# Density of states near the Fermi level, change in volume per atom and distance to the site's neighbours for a set of point defects in crystals that contain silicon

We used the unnamed code with r2SCAN to calculate the density of states near the Fermi level, change in volume per atom and distance to the site's neighbours of 11 point defects in crystals that contain silicon. The table shows the values.

| crystal | crystal structure | defect | DOS within 0.4 eV of the Fermi level (states/eV per atom) | change in volume (%) | mean distance to neighbours (Å) |
|---|---|---|---|---|---|
| SrPt2Si | P6_222 | Ca-doped, cell of 36 atoms | 0.36 | −0.54 | 3.4988 |
| ZrCo2Si2 | I4/mmm | Na-doped, cell of 25 atoms | 0.46 | 0.94 | 2.9754 |
| TaSiAs | P4/nmm | 12.5% Zr | 0.23 | 1.42 | 2.7378 |
| ZrHfTi2Si8 | Cm | 12.5% Ta | 0.29 | 0.14 | 2.6989 |
| SiGe3Sn2 | P3m1 | 12.5% In | 0.12 | −0.30 | 2.6033 |
| NiPtSi2 | Pmn2_1 | 12.5% Fe | 0.26 | −0.32 | 2.5492 |
| CoSi2 | fluorite | Ag-doped, cell of 24 atoms | 0.26 | 3.85 | 2.5065 |
| ThOs2Si2 | I4/mmm | Co-doped, cell of 25 atoms | 0.43 | −0.98 | 2.3564 |
| Co4NiSi10 | R-3m | Ge-doped, cell of 45 atoms | 0.26 | 0.50 | 2.3435 |
| HfNi2Si2 | I4/mmm | As-doped, cell of 45 atoms | 0.49 | 0.44 | 2.3134 |
| SiGeSn | P3m1 | 12.5% B | 0.13 | −3.48 | 2.2026 |

The highest density of states near the Fermi level in the table is that of As-doped HfNi2Si2, 0.49 states/eV per atom. The lowest is that of SiGe3Sn2 with 12.5% In, 0.12 states/eV per atom. Across the table, the density of states near the Fermi level does not predict the distance to the site's neighbours in any clear way.